This table gives effective hole mass and volume per atom for 12 crystals of four elements. They were computed in the unnamed plane-wave code at the PBEsol level.

```
crystal	structure	hole mass (mₑ)	volume per atom (Å³)
Al3Ga5As4P4	Cm	0.187	21.5
Sr2MgZnF8	P4/mmm	2.027	13.0
ZnBe2CdTe4	Cm	0.273	26.1
ScAl2InO6	I-42m	0.957	9.6
MgSn2TeO6	Fm-3m	0.533	12.4
MgZn3CdO5	Cm	0.429	12.5
Sr2CrHgS4	P4/mmm	0.146	26.7
B5SbAs3P	R3m	0.291	14.0
Al2Ga2SbAs3	Amm2	0.114	24.2
Zn4TeSe2S	Cm	0.225	22.9
LiAlCd2Se4	I-42m	0.359	25.4
MgCd3HgSe5	Cm	0.142	27.9
```

At 27.9 Å³, the volume per atom of MgCd3HgSe5 is the largest in the table. The smallest is that of ScAl2InO6, at 9.6 Å³. Across the table, the volume per atom tends to be smaller in crystals whose effective hole mass is larger. LiAlCd2Se4 departs from this pattern relative to Al3Ga5As4P4. Its effective hole mass is larger, 0.359 mₑ against 0.187 mₑ, while its volume per atom is larger, 25.4 Å³ against 21.5 Å³. The mean volume per atom is 11.5 Å³ for the 3 crystals that contain oxygen and 22.4 Å³ for the others. Calculations of this kind do not show whether all of these crystals can be made. Some exist only on paper.